**Calculated density, band gap and mean nearest-neighbour distance of crystals of space group I2_12_12_1**

We calculated the density, band gap and mean nearest-neighbour distance of 14 crystals of space group I2_12_12_1. The method was PBEsol, and the program was VASP. The results are in the table. The mean atomic mass in the table followed directly from each formula.

```json
[
  {"crystal": "InCuTeS", "density (g/cm³)": 5.6, "mean atomic mass (u)": 85, "band gap (eV)": 0.0, "mean nearest-neighbour distance (Å)": 2.425},
  {"crystal": "ZnAlPdPt5", "density (g/cm³)": 16.8, "mean atomic mass (u)": 147, "band gap (eV)": 0.0, "mean nearest-neighbour distance (Å)": 2.722},
  {"crystal": "CdSnBiSb", "density (g/cm³)": 6.5, "mean atomic mass (u)": 140, "band gap (eV)": 0.0, "mean nearest-neighbour distance (Å)": 2.828},
  {"crystal": "AlBSbP", "density (g/cm³)": 4.2, "mean atomic mass (u)": 48, "band gap (eV)": 0.2, "mean nearest-neighbour distance (Å)": 2.187},
  {"crystal": "GaInSbP", "density (g/cm³)": 5.3, "mean atomic mass (u)": 84, "band gap (eV)": 0.3, "mean nearest-neighbour distance (Å)": 2.498},
  {"crystal": "ZnSiSbAs", "density (g/cm³)": 5.0, "mean atomic mass (u)": 73, "band gap (eV)": 0.3, "mean nearest-neighbour distance (Å)": 2.463},
  {"crystal": "InCuPCl", "density (g/cm³)": 4.5, "mean atomic mass (u)": 61, "band gap (eV)": 0.3, "mean nearest-neighbour distance (Å)": 2.341},
  {"crystal": "GaInAsP", "density (g/cm³)": 5.0, "mean atomic mass (u)": 73, "band gap (eV)": 0.4, "mean nearest-neighbour distance (Å)": 2.444},
  {"crystal": "AlGaSbAs", "density (g/cm³)": 4.7, "mean atomic mass (u)": 73, "band gap (eV)": 0.7, "mean nearest-neighbour distance (Å)": 2.513},
  {"crystal": "Cd2SeS", "density (g/cm³)": 5.3, "mean atomic mass (u)": 84, "band gap (eV)": 0.7, "mean nearest-neighbour distance (Å)": 2.554},
  {"crystal": "Al3InAs2P2", "density (g/cm³)": 3.7, "mean atomic mass (u)": 51, "band gap (eV)": 1.2, "mean nearest-neighbour distance (Å)": 2.421},
  {"crystal": "SiSeS", "density (g/cm³)": 3.3, "mean atomic mass (u)": 46, "band gap (eV)": 2.4, "mean nearest-neighbour distance (Å)": 2.195},
  {"crystal": "LaHfNO2", "density (g/cm³)": 8.9, "mean atomic mass (u)": 73, "band gap (eV)": 2.4, "mean nearest-neighbour distance (Å)": 2.160},
  {"crystal": "HfSiGeN4", "density (g/cm³)": 7.2, "mean atomic mass (u)": 48, "band gap (eV)": 2.7, "mean nearest-neighbour distance (Å)": 1.809}
]
```

We saw a tendency in the table. Where the mean atomic mass was higher, the mean nearest-neighbour distance was mostly larger too. InCuTeS went against this. Its mean atomic mass was higher than that of AlGaSbAs (85 u against 73 u). Yet its mean nearest-neighbour distance was smaller: 2.425 Å against 2.513 Å. The same happened with LaHfNO2 and Al3InAs2P2. LaHfNO2 had a higher mean atomic mass (73 u for LaHfNO2, 51 u for Al3InAs2P2). But its mean nearest-neighbour distance was smaller, at 2.160 Å compared with 2.421 Å.